**Properties of crystals of two elements: elastic constant C11, longitudinal speed of sound and Debye temperature**

The following entries cover 14 crystals of two elements. Their elastic constant C11, longitudinal speed of sound and Debye temperature are calculated values, obtained with PBEsol in VASP.

| crystal | structure | C11 (GPa) | longitudinal speed of sound (km/s) | elastic Debye temperature (K) |
|---|---|---|---|---|
| AlW3 | Pm-3n | 543 | 5.5 | 415 |
| AlRe3 | Fm-3m | 406 | 5.2 | 341 |
| TaAu | P4/mmm | 323 | 4.2 | 273 |
| AlPt | P2_13 | 322 | 4.9 | 347 |
| TaFe2 | cubic Laves | 319 | 5.2 | 417 |
| TaV2 | cubic Laves | 278 | 5.0 | 269 |
| ZrAl2 | cubic Laves | 257 | 7.4 | 583 |
| CdF2 | fluorite | 182 | 4.9 | 318 |
| ScS | NiAs type | 170 | 7.4 | 547 |
| BaRh2 | cubic Laves | 152 | 4.0 | 231 |
| InAg5 | P-62m | 146 | 3.7 | 206 |
| SnP3 | R-3m | 121 | 4.5 | 310 |
| Ge3Sn | P-4m2 | 112 | 4.4 | 291 |
| Li3In2 | R-3m | 84 | 3.8 | 288 |

Averaged over the 4 crystals that contain aluminium, the longitudinal speed of sound is 5.8 km/s. The remaining crystals average 4.7 km/s. There is a general tendency for the longitudinal speed of sound to be higher in crystals with a higher Debye temperature. One exception is SnP3: its Debye temperature of 310 K is higher than the 269 K of TaV2, but its longitudinal speed of sound, 4.5 km/s, is lower than that of TaV2, 5.0 km/s.